Elastic constant C33 and shear modulus of crystals that contain nickel, calculated values

I calculated the elastic constant C33 and shear modulus of 10 crystals that contain nickel with PET-OMat-S in UPET. The results are in the table. Whether each of these crystals can actually be made is not something these calculations show. Some are known only on paper.

| crystal | structure | C33 (GPa) | shear modulus (GPa) |
|---|---|---|---|
| FeCo2Ni2 | I4/mmm | 245.50 | 66 |
| La2Zn3Ni4Ge3 | P6/mmm | 159.55 | 43 |
| Al4Ni5Cu | P4/mmm | 190.90 | 56 |
| Li2NiAg4Pt | R-3m | 164.36 | 21 |
| Ni3Pt2Ru3 | P4mm | 323.65 | 122 |
| Ni6SbSe2 | I4mm | 174.60 | 39 |
| Co2Ni2CuPd | P3m1 | 315.91 | 79 |
| Mn2Ni3O5 | R-3m | 282.08 | 84 |
| NiPd2Sn | P4/mmm | 209.56 | 58 |
| CoNi3Pt4 | P4mm | 264.29 | 79 |

Ni3Pt2Ru3 has the highest elastic constant C33 in the table (323.65 GPa). The lowest elastic constant C33 belongs to La2Zn3Ni4Ge3 (159.55 GPa). In most cases, the crystal with the higher shear modulus also has the higher elastic constant C33. Not every pair follows the tendency. La2Zn3Ni4Ge3 has a higher shear modulus than Li2NiAg4Pt (43 GPa against 21 GPa), yet its elastic constant C33 of 159.55 GPa is lower than the 164.36 GPa of Li2NiAg4Pt. The mean elastic constant C33 is 275.23 GPa for the 3 crystals that contain cobalt and 214.96 GPa for the remainder.